**Calculated birefringence, Poisson's ratio, elastic constant C44 and elastic constant C33 of crystals that contain chlorine**

For 10 crystals that contain chlorine, the table gives birefringence, Poisson's ratio, elastic constant C44 and elastic constant C33 as calculated with PBE in VASP.

```
crystal     structure  birefringence, extraordinary less ordinary index  Poisson's ratio  C44 (GPa)  C33 (GPa)
Mg4PCl5         P-62m                                            0.0865            0.335       17.5         82
ZnSiCl6           R-3                                            0.0876            0.287       14.2         80
LiAgCl2        P4/mmm                                           -0.0003            0.367       11.3         52
NaAgCl2        P4/mmm                                            0.0062            0.346        9.9         53
Cs2BrCl        P4/mmm                                           -0.0030            0.280        4.5         30
CsRbClF          P4mm                                           -0.0051            0.313        3.4         16
K2BrCl         P4/mmm                                           -0.0032            0.312        3.1         43
Ag2ClF         P4/mmm                                            0.0671            0.440        2.8         89
CsRbICl          P4mm                                           -0.0121            0.286        2.6         10
Cs2GaAgCl6      P-3m1                                            0.0675            0.313        1.2         30
```

Birefringence and elastic constant C33 tend to rise together, with a higher birefringence mostly paired with a higher elastic constant C33. Cs2GaAgCl6 and LiAgCl2 run against this: Cs2GaAgCl6 has the higher birefringence (0.0675 against -0.0003), yet its elastic constant C33 is lower (30 GPa against 52 GPa). The birefringence is highest for ZnSiCl6 and lowest for CsRbICl, at 0.0876 and -0.0121.